## Mean nearest-neighbour distance and density of states near the Fermi level of crystals of space group P-6m2 that contain silver

Calculated mean nearest-neighbour distance and density of states near the Fermi level are tabulated for 18 crystals of space group P-6m2 that contain silver. Calculations were done with PBEsol in GPAW.

| crystal | mean nearest-neighbour distance (Å) | DOS within 0.2 eV of the Fermi level (states/eV per atom) |
|---|---|---|
| La2AgPtGe2 | 2.784 | 0.6 |
| KAgMo2C2 | 2.295 | 0.6 |
| In2Ni3Ag | 2.567 | 0.6 |
| Ag4Bi3Sb | 2.848 | 0.4 |
| InAgPb2 | 2.883 | 0.4 |
| Ag2AuSn | 2.775 | 0.4 |
| Ga6AgIr | 2.592 | 0.4 |
| Al4Ag | 2.809 | 0.4 |
| Ag3Pd | 2.811 | 0.4 |
| In2Ag3Au3 | 2.913 | 0.3 |
| MgAg7 | 2.871 | 0.3 |
| Ag2Pb2TeC | 2.689 | 0.3 |
| Ag3Au3Sb2 | 2.941 | 0.3 |
| Ag3Au | 2.857 | 0.3 |
| InAgAu4 | 2.734 | 0.3 |
| Al5CuAg4 | 2.706 | 0.3 |
| Zn3Ga2Ag3 | 2.782 | 0.2 |
| Sc2TiAgN4 | 2.044 | 0.2 |

No consistent trend links the density of states near the Fermi level to the mean nearest-neighbour distance across these crystals.